For 9 crystals of space group I-42m, elastic constant C13, elastic constant C33 and elastic constant C12 were computed. The method was PET-OMat-S, and the program was UPET 0.3.1. The table shows the results. Unlike the other values, the mean atomic mass is fixed by the formula.

```
crystal     C13 (GPa)  C33 (GPa)  C12 (GPa)  mean atomic mass (u)
Al2GaAsN4       125.2     207.14        120                  31.8
Mn2AlAgO4        95.6     112.61        104                  38.6
HfCo4Ge6         71.8     273.82         78                  77.3
TiCdCu2S4        62.9      87.22         66                  52.0
Zr2HfNbO8        48.2     253.35        108                  48.5
In2CdSnP4        44.1      83.53         43                  73.1
Mg2GaAgSe4       40.6      56.33         40                  67.8
NaGa2CuTe4       27.5      49.34         30                  92.0
Ga2InCuTe4       27.5      25.01         35                 103.5
```

Sorted by elastic constant C12, the crystals show a mostly rising elastic constant C13. A crystal with a higher elastic constant C12 usually has a higher elastic constant C13. Zr2HfNbO8 does not follow this. Its elastic constant C12 is higher than that of HfCo4Ge6, 108 GPa against 78 GPa. Yet its elastic constant C13 is lower: 48.2 GPa against 71.8 GPa.

The calculations say nothing about whether each crystal can be made. Some of them exist only on paper.